The table gives lattice parameter a and density for 13 crystals of space group P2_1 that contain germanium, calculated with SevenNet-0 in SevenNet 0.13.0.

| crystal | a (Å) | density (g/cm³) |
|---|---|---|
| HfGeO4 | 6.015 | 3.40 |
| TiGeN2O | 5.750 | 3.47 |
| GeSnO4 | 5.395 | 3.64 |
| SiGeN2O | 5.397 | 3.64 |
| Mg2SiGeN4 | 5.451 | 3.73 |
| Mn2SiGe | 4.616 | 7.05 |
| Co4Si3Ge | 6.322 | 7.25 |
| Ni2SiGe | 4.642 | 7.46 |
| FeNiSiGe | 4.572 | 7.49 |
| CoNiSiGe | 4.569 | 7.68 |
| Co2SiGe | 4.526 | 7.78 |
| PdRuGe2 | 5.044 | 9.61 |
| Re2SiGe | 4.889 | 13.58 |

At the top of the range in lattice parameter a stands Co4Si3Ge, with 6.322 Å. At the bottom stands Co2SiGe, with 4.526 Å. As a rule, though with exceptions, a crystal with a larger lattice parameter a here has a lower density.

Co4Si3Ge goes against this. Its lattice parameter a is larger than that of GeSnO4 (6.322 Å against 5.395 Å), yet its density is higher (7.25 g/cm³ against 3.64 g/cm³). Taking the 3 crystals that contain nickel, the lattice parameter a averages 4.594 Å, against 5.340 Å for the remainder.